For 11 films with (100) faces, the work function and density of states near the Fermi level were calculated with RPBE, using GPAW. The results are gathered in the table below. Before these calculations, the structures had been relaxed with another method, PBE.

```
crystal           crystal structure                     film  work function (eV)  DOS within 0.2 eV of the Fermi level (states/eV per atom)
TiGe2(100)                     Fddd                    6.3 Å                3.90                                                      0.878
HfSiTe(100)                  P4/nmm                    3.7 Å                4.20                                                      0.820
WMoSi2Ge2(100)                    –   8 Å, Ge at the surface                4.31                                                      0.585
ZrTiSi2(100)                 Pmn2_1                    5.6 Å                3.76                                                      0.530
V2SeO3(100)                       –   9 Å, Se at the surface                5.08                                                      0.455
VO2(100)                          –    9 Å, O at the surface                5.76                                                      0.398
InBi(100)                         –  10 Å, Bi at the surface                3.82                                                      0.388
V2SO3(100)                        –    9 Å, S at the surface                5.82                                                      0.363
In2BiSb(100)                      –  10 Å, Sb at the surface                3.93                                                      0.341
In2BiAs(100)                      –  10 Å, As at the surface                4.09                                                      0.294
Si2Ge3Sn6Pb(100)                 C2                   13.3 Å                4.28                                                      0.204
```

In this table the density of states near the Fermi level and the work function show no clear relation to each other. If we take the 3 crystals that contain indium, their mean density of states near the Fermi level is 0.341 states/eV per atom. For the remaining crystals it is 0.529 states/eV per atom. The density of states near the Fermi level of TiGe2(100), 0.878 states/eV per atom, is the highest in the table, while that of Si2Ge3Sn6Pb(100), 0.204 states/eV per atom, is the lowest.